The values below are Poisson's ratio, estimated Vickers hardness, elastic constant C44 and transverse speed of sound of 8 crystals that contain tin, computed with MACE-MPA-0 as implemented in MACE 0.3.16.

```
crystal      structure  Poisson's ratio  estimated Vickers hardness (GPa)  C44 (GPa)  transverse speed of sound (km/s)
Si8Ge3Sn          P3m1             0.27                              6.20         35                               3.4
Si4GeSn           P3m1             0.30                              5.27         31                               3.1
SnC           wurtzite             0.32                              7.45         40                               2.7
Ge9Sn              R3m             0.28                              5.32         31                               2.6
Sn3N4            I-43d             0.34                              5.99         65                               2.5
SiSn       zinc blende             0.33                              3.95         32                               2.4
Si2Ge5Sn3          R3m             0.32                              3.91         22                               2.3
Si3Sn5           P-43m             0.35                              2.99         25                               2.0
```

Of all entries, Sn3N4 has the highest elastic constant C44, 65 GPa, and Si2Ge5Sn3 the lowest, 22 GPa. Most crystals with a higher estimated Vickers hardness also show a higher elastic constant C44, although the pattern is not strict. Against this tendency, Ge9Sn combines a higher estimated Vickers hardness than SiSn (5.32 GPa against 3.95 GPa) with an elastic constant C44 that is lower (31 GPa against 32 GPa). The 5 crystals that contain silicon have a mean elastic constant C44 of 29 GPa, the others a mean of 45 GPa.